# Young's modulus and elastic constant C11 calculated for crystals of two elements

Calculated values of the Young's modulus and elastic constant C11 are reported for 18 crystals of two elements. UPET 0.3.1 was used throughout, with PET-OMat-S as the method.

```
crystal	structure	Young's modulus (GPa)	C11 (GPa)
Ti3Ag	Cu3Au type	70.4	126.5
ZrB	rock salt	146.9	345.7
Ti3Au	Cu3Au type	81.6	156.7
AlP	zinc blende	119.5	125.8
ZnSe	rock salt	86.1	125.2
InSb	wurtzite	49.8	67.1
CoSn	P6/mmm	159.4	190.4
PdP2	Pa-3	199.2	289.9
CoCu	P4/nmm	179.9	276.6
NiAg	R-3m	134.1	220.7
PdPt3	Cu3Au type	117.8	251.8
TiMo	CsCl type	19.7	198.8
PtSe	P4_2/mmc	73.2	142.3
TaN	P-62m	450.6	514.8
Nb3Bi	Pm-3n	103.4	215.6
LuN	rock salt	314.8	340.1
Cu3Pd2	R-3m	146.1	239.3
Rh7W	Fm-3m	355.0	390.1
```

A higher Young's modulus is generally accompanied by a higher elastic constant C11, although the trend is not strict. An exception is found for AlP and TiMo. The Young's modulus of AlP is higher (119.5 GPa against 19.7 GPa), yet its elastic constant C11 is lower (125.8 GPa against 198.8 GPa). The lowest elastic constant C11 is obtained for InSb, with 67.1 GPa, and the highest for TaN, with 514.8 GPa.